# Crystals of space group R-3m: effective hole mass and elastic constant C12

The following table gives calculated values for the effective hole mass and elastic constant C12 of 10 crystals of space group R-3m. All values come from PBE calculations performed in VASP.

```
crystal  hole mass (mₑ)  C12 (GPa)
ZnSiN2              0.7        124
NaAsF4              3.6         65
AlAuO2              0.5         92
CsRbI2              1.3          5
CdPb3S4             0.3         46
BaMgSe2             0.3         36
LiTlF4              4.5         51
ZrSi5N8             0.6        132
InP                 0.1         31
ScInN2              0.4        104
```

The values of the elastic constant C12 and the effective hole mass vary independently of each other in this table, as far as can be seen. The extremes of the effective hole mass in this set are LiTlF4, at 4.5 mₑ, and InP, at 0.1 mₑ, the former being the largest and the latter the smallest.